# Summary of computed mean nearest-neighbour distance and density for crystals of two elements

The table lists the mean nearest-neighbour distance and density of 11 crystals of two elements, calculated with LDA in VASP 6.6.1.

```
crystal   structure  mean nearest-neighbour distance (Å)  density (g/cm³)
BiBr3        P6_322                                 2.84              5.9
AuSn4          Ccce                                 2.84              9.2
InPt7         Fm-3m                                 2.78             20.2
Al5W         P6_322                                 2.72              5.9
Ru3Ge    Cu3Au type                                 2.67             11.6
CuAu2        I4/mmm                                 2.65             17.1
CuI            P3m1                                 2.54              6.5
SiGe           Imm2                                 2.38              4.0
NbO2       fluorite                                 2.13              7.0
RhO2         rutile                                 1.92              7.5
PbC            R-3m                                 1.88              9.0
```

Of the crystals in the table, InPt7 had the highest density (20.2 g/cm³) and SiGe the lowest density (4.0 g/cm³). The data gave no indication that the mean nearest-neighbour distance and the density were related.